For 15 crystals of space group I-4, the minimum direct gaps were calculated with HSE06, using the unnamed plane-wave code. The results are collected in the table that follows. Before these calculations, the structures were relaxed with a different method, PBEsol. Mean atomic masses follow from the chemical formulas and are therefore not computed quantities.

```
crystal,mean atomic mass (u),minimum direct gap (eV)
SrCaTiPbO6,47.9,3.21
LiAuRe2O8,58.7,2.42
NaH2N,9.8,3.49
AlIn2BN4,40.4,2.65
CuAuRe2O8,63.4,2.02
ZnBeGeSnP4,48.7,1.88
Ga2CdTe4,108.9,2.01
LiGeBO4,22.1,6.92
NaInRe2O8,53.2,2.62
CdCu2SnS4,60.8,0.97
Mg2SiSnN4,31.4,3.71
ScAl2InN4,33.7,4.02
KAuRe2O8,61.4,2.83
In2CuAgS4,66.2,1.24
LiH2N,5.7,5.15
```

The table points to an inverse tendency: the minimum direct gap mostly declines as the mean atomic mass grows. The trend fails for KAuRe2O8 against ZnBeGeSnP4: KAuRe2O8 leads in mean atomic mass (61.4 u against 48.7 u), but its minimum direct gap is larger (2.83 eV against 1.88 eV). The largest minimum direct gap in the table belongs to LiGeBO4 (6.92 eV), the smallest to CdCu2SnS4 (0.97 eV).

Whether all of these crystals can be prepared is not something these calculations can settle, and several of them have so far existed only in theory.